# A table of elastic constant C12, longitudinal speed of sound and elastic constant C33 for crystals of space group I4mm

Here we look at 9 crystals of space group I4mm. Their elastic constant C12, longitudinal speed of sound and elastic constant C33, given in the table, come from calculations with PET-OMat-S carried out in UPET 0.3.1.

```
crystal	C12 (GPa)	longitudinal speed of sound (km/s)	C33 (GPa)
ZrTi2CN2	168	8.86	436.4
TaW2Si3Ge3	139	5.83	412.6
Nb2V2Si4As3P	48	7.03	303.4
Fe2Ni2Pt	78	5.16	262.8
AlWMo	156	5.24	251.0
SrPtSi3	69	5.00	170.3
NiCu2AuSn2	80	3.78	127.5
LaGa3Rh	45	3.83	123.3
SrAg2BiP	24	3.10	56.9
```

If we order the crystals by elastic constant C33, the longitudinal speed of sound mostly increases along the list, so a higher elastic constant C33 tends to come with a higher longitudinal speed of sound. One exception is TaW2Si3Ge3 compared with Nb2V2Si4As3P. Its elastic constant C33 of 412.6 GPa exceeds the 303.4 GPa of Nb2V2Si4As3P, while its longitudinal speed of sound of 5.83 km/s is lower than the 7.03 km/s of Nb2V2Si4As3P. The elastic constant C33 ranges from 56.9 GPa for SrAg2BiP up to 436.4 GPa for ZrTi2CN2. It should be kept in mind that such calculations cannot tell us whether every one of these crystals can be made. Some are known only on paper.